### Table of calculated formation energy and volume per atom for crystals of space group Imm2 that contain phosphorus

Calculations with LDA, carried out in Quantum ESPRESSO, provided the formation energy and volume per atom of the 8 crystals of space group Imm2 that contain phosphorus given in the table.

```
crystal,formation energy (eV/atom),volume per atom (Å³)
B3SbAsP,0.06,13.92
Hf3Si3P8,-0.34,18.96
Al3As2P,-0.51,21.56
GaIn2P3,-0.27,22.85
Ga3SbAsP,-0.23,22.95
Al3SbAsP,-0.36,23.40
In3As2P,-0.20,26.45
In3SbAsP,-0.13,28.34
```

The formation energy ranges from -0.51 eV/atom for Al3As2P to 0.06 eV/atom for B3SbAsP. Within this set, the formation energies and volumes per atom show no evident correlation.